The transverse speed of sound and lattice parameter c of crystals with the wurtzite structure

We have now completed PBEsol+D3(BJ) calculations in SIESTA for 9 crystals with the wurtzite structure, and the table below gives the resulting transverse speed of sound and lattice parameter c for each of them.

\begin{tabular}{lrr}
\hline
crystal & transverse speed of sound (km/s) & c (Å) \\
\hline
GaP & 3.498 & 6.308 \\
GaAs & 2.808 & 6.559 \\
ZnTe & 1.860 & 7.017 \\
GaN & 4.053 & 5.179 \\
InAs & 2.121 & 7.036 \\
CdTe & 1.394 & 7.444 \\
HgTe & 1.148 & 7.448 \\
GeC & 4.996 & 5.304 \\
SiC & 7.577 & 5.046 \\
\hline
\end{tabular}

As the lattice parameter c becomes larger, the transverse speed of sound generally becomes lower, though a few crystals may depart from this pattern. The comparison between InAs and ZnTe runs the other way. Although the lattice parameter c of InAs is larger, at 7.036 Å against 7.017 Å, its transverse speed of sound is higher, at 2.121 km/s against 1.860 km/s. For the rest of the table the mean transverse speed of sound is 4.176 km/s, whereas for the 3 crystals that contain tellurium it is 1.467 km/s.